Table of shear modulus, longitudinal speed of sound and volume per atom for crystals of four elements

For 18 crystals of four elements I calculated the shear modulus, longitudinal speed of sound and volume per atom with MACE-MPA-0, using MACE 0.3.16, and collected the results below.

| crystal | structure | shear modulus (GPa) | longitudinal speed of sound (km/s) | volume per atom (Å³) |
|---|---|---|---|---|
| CaCdAsCl | P-6m2 | 13 | 4.0 | 28.978 |
| La2AgIrSb2 | R3m | 24 | 3.5 | 27.882 |
| Ga2In4As3P3 | P1 | 28 | 4.5 | 26.037 |
| Be2Cd4Se3S3 | P3m1 | 17 | 4.1 | 23.797 |
| SrCo2AsP | Pmmn | 36 | 4.8 | 17.509 |
| Sc2Zn4FeGe2 | I4/mmm | 41 | 5.0 | 17.407 |
| Zr4TeS3O4 | R3 | 40 | 5.5 | 16.261 |
| MgZn2CdO4 | Amm2 | 27 | 5.2 | 14.070 |
| MgZn2CdO4 | P1 | 27 | 5.2 | 14.028 |
| HfNbGe2O8 | C222 | 44 | 5.7 | 12.770 |
| Na2NbSbO6 | P4/mmm | 101 | 8.0 | 12.648 |
| SnPbB2O6 | R-3 | 46 | 5.4 | 12.550 |
| Sr2TiRuO6 | P4/mbm | 66 | 6.6 | 12.409 |
| Zn4AlInO7 | P6_3/mmc | 50 | 6.2 | 12.021 |
| Li2AlGaO4 | C222_1 | 48 | 6.9 | 11.324 |
| HfTi3NbN5 | Imm2 | 128 | 7.4 | 10.338 |
| Cd2SiGeO6 | P2_1/c | 104 | 7.0 | 10.125 |
| CrW2MoN4 | P-3m1 | 186 | 7.3 | 9.681 |

The longitudinal speed of sound runs from 3.5 km/s for La2AgIrSb2 up to 8.0 km/s for Na2NbSbO6. There is a rough trend. A higher shear modulus usually comes with a higher longitudinal speed of sound. This does not hold for SrCo2AsP and MgZn2CdO4 (Amm2), though: the shear modulus of SrCo2AsP is higher (36 GPa compared with 27 GPa), yet its longitudinal speed of sound is lower than that of MgZn2CdO4 (Amm2) (4.8 km/s compared with 5.2 km/s). The same thing happens with CrW2MoN4 and Na2NbSbO6. With 186 GPa, CrW2MoN4 has the higher shear modulus (against 101 GPa for Na2NbSbO6), but its longitudinal speed of sound is lower: 7.3 km/s against 8.0 km/s. Averaged over the 3 crystals that contain niobium, the longitudinal speed of sound is 7.0 km/s. For the rest it is 5.4 km/s.